### The surface energy and mean nearest-neighbour distance of films with (010) faces that contain oxygen

Here we collect calculated values of the surface energy and mean nearest-neighbour distance for 8 films with (010) faces that contain oxygen. Every value comes from PET-OMat-S calculations run in UPET.

```
crystal	crystal structure	film	surface energy (J/m²)	mean nearest-neighbour distance (Å)
LiTaO3(010)	Cmcm	15.0 Å	2.691	1.9019
Al2CO(010)	Ima2	7.8 Å	1.320	1.8720
SiGeO4(010)	P2_12_12	9.4 Å	0.986	1.7345
Mg2SnO4(010)	Pbam	4.9 Å	0.949	1.9309
HfVO4(010)	Cmmm	9.9 Å	0.881	1.9617
TiO2(010)	Pbca	9.3 Å	0.790	1.8473
YNbO4(010)	Imm2	13.2 Å	0.754	1.9562
TiCrO4(010)	Cmmm	6.5 Å	0.414	1.8694
```

For the mean nearest-neighbour distance, the extremes are HfVO4(010) (1.9617 Å) and SiGeO4(010) (1.7345 Å), the former being the largest and the latter the smallest. We find no clear pattern linking the mean nearest-neighbour distance to the surface energy in this set.